## Table of change in volume per atom, substitution energy and distance to the site's neighbours for a set of bismuth-doped crystals

Using UPET with PET-OMAD-S, we computed the change in volume per atom, substitution energy and distance to the site's neighbours for a set of 10 bismuth-doped crystals, listed in the table that follows.

```
crystal   crystal structure                      defect  change in volume (%)  substitution energy (eV)  mean distance to neighbours (Å)
La2SnS5                Pbam  Bi-doped, cell of 32 atoms                   0.4                     0.714                           2.7656
BeTe               wurtzite  Bi-doped, cell of 36 atoms                   0.4                     2.174                           2.4454
Si3Ge                    R3  Bi-doped, cell of 24 atoms                   2.8                     1.326                           2.6715
Si5Ge6Sn               Pmm2  Bi-doped, cell of 24 atoms                   3.1                     1.132                           2.7566
NiSb2                  Pnnm  Bi-doped, cell of 24 atoms                   0.8                     0.309                           2.7092
Zr4HfN4                I4/m  Bi-doped, cell of 36 atoms                   1.6                     4.759                           2.4453
LaScO3                 Pnma  Bi-doped, cell of 40 atoms                  −0.5                     3.839                           2.5457
Cu4SeO                P-43m  Bi-doped, cell of 24 atoms                  −0.7                     1.311                           2.5394
SnPb3Te4                R3m  Bi-doped, cell of 32 atoms                   0.2                     0.348                           3.1917
V                       bcc  Bi-doped, cell of 32 atoms                   2.6                     0.584                           2.7250
```

As a rule, though not without exceptions, a crystal with a higher substitution energy in this table has a smaller distance to the site's neighbours. Not every crystal fits, though. Bi-doped La2SnS5 has a substitution energy of 0.714 eV against 0.309 eV for Bi-doped NiSb2, but its distance to the site's neighbours, at 2.7656 Å, is larger than the 2.7092 Å of Bi-doped NiSb2.

Each defect is neutral, and any atom added or removed is exchanged with its pure element.